# Densities of states near the Fermi level of crystals that contain carbon

I used FLEUR with LDA (VWN) to calculate the densities of states near the Fermi level of 9 crystals that contain carbon, and the table lists the results. The crystal structures were relaxed beforehand with a different method, PBEsol. The mean atomic mass in the table is not a result of the calculations but follows from the chemical formula.

| crystal | mean atomic mass (u) | DOS within 0.2 eV of the Fermi level (states/eV per atom) |
|---|---|---|
| HfTaCN (R3m) | 96.4 | 0.3 |
| HfMoCN (P4/mmm) | 75.1 | 0.6 |
| Ta2VC3 (Immm) | 74.8 | 0.4 |
| Zr2Hf2C3N (R3m) | 73.7 | 0.2 |
| TiWC2 (P-6m2) | 63.9 | 0.4 |
| TiTaCN (P3m1) | 63.7 | 0.7 |
| TaV2MoC4 (C2/m) | 53.4 | 0.5 |
| Mn6AlSnC2 (P4/mmm) | 49.9 | 0.8 |
| ZrTi2C3 (I4/mmm) | 37.2 | 0.1 |

No clear trend links the mean atomic masses in the table to the densities of states near the Fermi level. Although the mean atomic mass is almost equal for TiWC2 (63.9 u) and TiTaCN (63.7 u), the density of states near the Fermi level is 0.4 states/eV per atom for TiWC2 and 0.7 states/eV per atom for TiTaCN.